Calculations with PET-OMat-S in UPET give the Poisson's ratio, minimum optical phonon frequency and elastic constant C44 of the 16 crystals of space group P6_3/mmc listed in the table below.

```
crystal    Poisson's ratio  min. optical phonon at Γ (cm⁻¹)  C44 (GPa)
Nb2AlN               0.310                             82.2     135.98
Hf4AlN3              0.242                             35.4     127.14
AlMo3C2              0.288                             54.7     121.02
Ni2Mo                0.304                             79.7      96.87
Cr2AlN               0.262                             80.0      94.55
CeAl3NiPd            0.250                             76.2      73.24
YIn3C3               0.234                             44.5      62.66
Hf3Ta2Si             0.311                            -98.9      61.29
LuIn3C3              0.239                             37.0      61.06
Zr2HfC               0.276                             42.2      42.08
YCrGe3               0.436                             34.3      39.45
GdHgPb               0.406                            -40.5      26.23
Ni2Sn                0.380                             33.7      24.44
TiIn3C3              0.361                           -296.1      21.36
Fe3GeC2              0.400                             21.7      16.71
Na3Bi                0.257                             30.3       6.29
```

The elastic constant C44 tends to follow the minimum optical phonon frequency. Crystals whose minimum optical phonon frequency is higher mostly show a higher elastic constant C44, though not in every case. Compare CeAl3NiPd with Hf4AlN3. The minimum optical phonon frequency is 76.2 cm⁻¹ for CeAl3NiPd and 35.4 cm⁻¹ for Hf4AlN3, so that of CeAl3NiPd is higher. Even so, the elastic constant C44 of CeAl3NiPd, 73.24 GPa, is lower than that of Hf4AlN3, 127.14 GPa. Another departure concerns Ni2Sn and Hf3Ta2Si. Although Ni2Sn has the higher minimum optical phonon frequency of the two, 33.7 cm⁻¹ as opposed to -98.9 cm⁻¹, it shows the lower elastic constant C44: 24.44 GPa against 61.29 GPa for Hf3Ta2Si. Negative values among the phonon frequencies above are the customary way of writing imaginary frequencies. When one appears, we conclude that the structure is not stable in this form.